Here we have 13 crystals of space group Fm-3m that contain sodium, and the table gives their mean nearest-neighbour distance and shear modulus as we calculate them with PBEsol in VASP.

```json
[
  {"crystal": "NaLiTa2O6", "mean nearest-neighbour distance (Å)": 2.1336, "shear modulus (GPa)": 112.5},
  {"crystal": "Na2TaNbO6", "mean nearest-neighbour distance (Å)": 2.1350, "shear modulus (GPa)": 111.9},
  {"crystal": "Ba2NaBrO6", "mean nearest-neighbour distance (Å)": 2.0682, "shear modulus (GPa)": 52.2},
  {"crystal": "Cs2NaInF6", "mean nearest-neighbour distance (Å)": 2.3296, "shear modulus (GPa)": 20.9},
  {"crystal": "Cs2NaYF6", "mean nearest-neighbour distance (Å)": 2.3852, "shear modulus (GPa)": 19.9},
  {"crystal": "Na2ZnHgH6", "mean nearest-neighbour distance (Å)": 1.9932, "shear modulus (GPa)": 16.9},
  {"crystal": "Na3Sb", "mean nearest-neighbour distance (Å)": 3.2241, "shear modulus (GPa)": 11.6},
  {"crystal": "Cs2NaYCl6", "mean nearest-neighbour distance (Å)": 2.8485, "shear modulus (GPa)": 11.4},
  {"crystal": "Cs2NaBiCl6", "mean nearest-neighbour distance (Å)": 2.9145, "shear modulus (GPa)": 10.2},
  {"crystal": "Cs2NaYBr6", "mean nearest-neighbour distance (Å)": 3.0068, "shear modulus (GPa)": 9.2},
  {"crystal": "Na3Li", "mean nearest-neighbour distance (Å)": 3.4716, "shear modulus (GPa)": 3.0},
  {"crystal": "KNa3", "mean nearest-neighbour distance (Å)": 3.8304, "shear modulus (GPa)": 2.2},
  {"crystal": "K3Na", "mean nearest-neighbour distance (Å)": 4.2820, "shear modulus (GPa)": 1.5}
]
```

If we scan the mean nearest-neighbour distance column, K3Na comes out on top and Na2ZnHgH6 ends up at the bottom. When the mean nearest-neighbour distance goes up, the shear modulus mostly goes down. Compare Na2TaNbO6 with Na2ZnHgH6. With 2.1350 Å against 1.9932 Å, Na2TaNbO6 has the larger mean nearest-neighbour distance, yet its shear modulus of 111.9 GPa comes out higher than the 16.9 GPa we find for Na2ZnHgH6. The mean nearest-neighbour distance increases all the way along this series, where only one element moves down its group: Cs2NaYF6 2.3852 Å, Cs2NaYCl6 2.8485 Å, Cs2NaYBr6 3.0068 Å.